This table holds the surface energy and mean nearest-neighbour distance of 17 films that contain calcium. The numbers come from PET-MAD-S 1.6 calculations run in UPET.

| crystal | crystal structure | film | surface energy (J/m²) | mean nearest-neighbour distance (Å) |
|---|---|---|---|---|
| CaB6(110) | Pm-3m | 11.7 Å | 3.438 | 1.8423 |
| CaSb2O6(11-20) | P-31m | 5.3 Å | 1.409 | 1.9565 |
| CaGaN(100) | P4/nmm | 8.8 Å | 1.180 | 2.0029 |
| CaZnO2(11-20) | R-3m | 4.8 Å | 1.634 | 2.1140 |
| Ca4ZnO5(110) | I4/m | 21.1 Å | 1.263 | 2.2213 |
| SrCaF4(11-20) | R-3m | 7.9 Å | 0.637 | 2.3250 |
| Ca4As2O(100) | I4/mmm | 4.5 Å | 0.809 | 2.5617 |
| CaCdAsCl(11-20) | P-6m2 | 4.7 Å | 0.237 | 2.6152 |
| CaGe2(11-20) | P6_3mc | 6.0 Å | 0.888 | 2.6284 |
| CaSi(100) | Cmcm | 13.5 Å | 1.163 | 2.7395 |
| CaAgSb(010) | Pnma | 9.1 Å | 0.846 | 2.8596 |
| CaSe(110) | rock salt | 12.5 Å | 0.899 | 2.8893 |
| SrCaGe(001) | Pnma | 9.2 Å | 0.698 | 3.0282 |
| CaSn(100) | Cmcm | 7.2 Å | 0.982 | 3.0343 |
| CaLiMg2(110) | P4/mmm | 7.7 Å | 0.581 | 3.0454 |
| Ca2AuBi(110) | Heusler | 5.3 Å | 0.574 | 3.0529 |
| Ca2In(010) | Pnma | 10.6 Å | 0.720 | 3.3117 |

As a rule, a higher surface energy comes with a smaller mean nearest-neighbour distance. There may be exceptions. Compare CaSn(100) (surface energy 0.982 J/m², mean nearest-neighbour distance 3.0343 Å) with SrCaF4(11-20) (surface energy 0.637 J/m², mean nearest-neighbour distance 2.3250 Å). CaSn(100) has the higher surface energy, yet the larger mean nearest-neighbour distance.

For CaGaN(100) and CaSi(100), the surface energy is close: 1.180 J/m² versus 1.163 J/m². The mean nearest-neighbour distance is not close: 2.0029 Å versus 2.7395 Å. The surface energy spans from 0.237 J/m² for CaCdAsCl(11-20) to 3.438 J/m² for CaB6(110).